## A table of minimum direct gap, electron affinity and mean nearest-neighbour distance for films with (010) faces

We report the minimum direct gap, electron affinity and mean nearest-neighbour distance of 16 films with (010) faces, calculated at the PBEsol level with VASP 6.6.1.

```
crystal,crystal structure,film,minimum direct gap (eV),electron affinity (eV),mean nearest-neighbour distance (Å)
GaBSO2(010),Ima2,18.0 Å,1.22,5.04,1.66
MgSiN2(010),Pna2_1,9.7 Å,3.15,2.61,1.79
ZrTiO4(010),P2_1/m,7.7 Å,3.79,3.64,1.86
TeO2(010),P2_12_12_1,9.9 Å,2.86,2.75,1.89
ZrGeO4(010),Cmmm,10.0 Å,0.71,6.27,1.94
Al3SbPN(010),Cm,7.3 Å,0.99,4.04,2.07
MgZnO2(010),Pmmn,6.4 Å,2.27,3.02,2.10
RbO(010),Immm,11.9 Å,1.18,1.35,2.12
CuAgS(010),Cmcm,13.4 Å,0.67,4.60,2.27
AlInB2Sb4(010),Cm,4.0 Å,0.99,4.16,2.33
Al2GaIn3As3P3(010),Cm,12.3 Å,1.29,4.15,2.42
Mg4TeSe3(010),Cm,10.7 Å,2.44,3.52,2.56
In3SbAsP(010),Imm2,8.7 Å,0.64,4.06,2.62
NaBiS2(010),Fdd2,11.6 Å,0.91,4.05,2.68
Pb2TeS(010),–,"8 Å, S at the surface",0.64,4.27,2.94
PbTe(010),–,"8 Å, Te at the surface",0.56,4.17,3.06
```

Crystals with a larger minimum direct gap tend to have a smaller mean nearest-neighbour distance. The trend does not hold for Mg4TeSe3(010) and ZrGeO4(010). Although Mg4TeSe3(010) has the larger minimum direct gap (2.44 eV versus 0.71 eV), its mean nearest-neighbour distance of 2.56 Å is larger than the 1.94 Å of ZrGeO4(010). The mean nearest-neighbour distance ranges from 1.66 Å for GaBSO2(010) to 3.06 Å for PbTe(010).